**A table of crystals that contain iodine with their density and band gap**

Using VASP 6.6.1 with PBEsol, the density and band gap were calculated for each of 9 crystals that contain iodine, and the table records the results.

\begin{tabular}{lrrr}
\hline
crystal & structure & density (g/cm³) & band gap (eV) \\
\hline
CsI & Pm & 4.53 & 3.7 \\
NaI & P1 & 3.69 & 3.3 \\
H2CI2 & Fmm2 & 4.13 & 2.7 \\
NaI & CsCl type & 3.91 & 2.3 \\
PbI2 & CdI2 type & 6.11 & 2.1 \\
ZrPbI6 & Fm-3m & 4.10 & 1.5 \\
ScGaI6 & P-1 & 4.52 & 1.2 \\
AgI & Imm2 & 5.81 & 1.2 \\
Na2I & antifluorite & 2.40 & 0.0 \\
\hline
\end{tabular}

At one end of the range stood CsI, with a band gap of 3.7 eV, the largest band gap in the table. At the other end stood Na2I, with 0.0 eV. Knowing the band gap of a crystal in this set did not tell us much about its density.